Calculated with LDA in CP2K, the effective hole mass and transverse speed of sound of 12 crystals of four elements are collected in the table below.

```
crystal             hole mass (mₑ)  transverse speed of sound (km/s)
Zn3HgSe2S2 (P3m1)              0.2                             2.139
AlBAsN (P3m1)                  0.3                             4.981
Al2GaSb2As (Cm)                0.2                             2.770
ZnAl2SiAs4 (I-42m)             0.2                             3.220
Al3GaSb2As2 (Pm)               0.2                             2.841
AlGa2As2P (P3m1)               0.1                             3.257
Zn2GaPN4 (I-4)                 1.0                             4.354
Al2InAsP2 (I-4m2)              0.2                             3.302
Zn2GaAgS4 (I-42m)              0.4                             2.570
GaCd2AgS4 (I-42m)              0.3                             2.037
AlGa2InSb4 (Pm)                0.1                             2.363
ScSbTe2Se (R3m)                0.2                             2.192
```

Across the table, knowing the effective hole mass of a crystal says little about its transverse speed of sound. A mean transverse speed of sound of 2.249 km/s is found for the 3 crystals that contain sulfur, against 3.253 km/s for the others.